Point defects in crystals that contain silicon: substitution energy and distance to the site's neighbours

The table holds calculated substitution energy and distance to the site's neighbours of 12 point defects in crystals that contain silicon. Method: PBE. Program: Quantum ESPRESSO.

| crystal | crystal structure | defect | substitution energy (eV) | mean distance to neighbours (Å) |
|---|---|---|---|---|
| Si3Ge3N8 | R-3m | Bi-doped, cell of 28 atoms | 5.6 | 2.1226 |
| Ge2SiN4 | P2_1/m | C-doped, cell of 28 atoms | 2.8 | 1.8637 |
| ZrHfTi2Si8 | Cm | Mg-doped, cell of 24 atoms | 2.6 | 2.7363 |
| SiC | P6_3mc | Al-doped, cell of 32 atoms | 1.6 | 1.9851 |
| W2MoSi6 | Immm | Ge-doped, cell of 27 atoms | 0.7 | 2.6574 |
| SiPbO3 | cubic perovskite | F-doped, cell of 40 atoms | 0.6 | 2.1143 |
| Si3Ge | R-3m | Ga-doped, cell of 32 atoms | 0.5 | 2.4057 |
| Si13Ge3 | Cm | P-doped, cell of 32 atoms | 0.2 | 2.3688 |
| Ta2NbSiC2 | I4mm | Hf-doped, cell of 30 atoms | -0.1 | 2.2279 |
| Co2Ni3Si10 | Immm | Fe-doped, cell of 30 atoms | -0.1 | 2.3110 |
| WSiC2 | R3m | Cr-doped, cell of 28 atoms | -0.2 | 2.0114 |
| WSi2 | I4/mmm | Mo-doped, cell of 27 atoms | -0.5 | 2.6248 |

Here the substitution energy says little about the distance to the site's neighbours. No clear trend is seen. The crystals that contain germanium number 4. Their substitution energy is 2.3 eV on average, against 0.6 eV for the others.

Defect energies are given for neutral defects. Atoms are exchanged with the pure elements.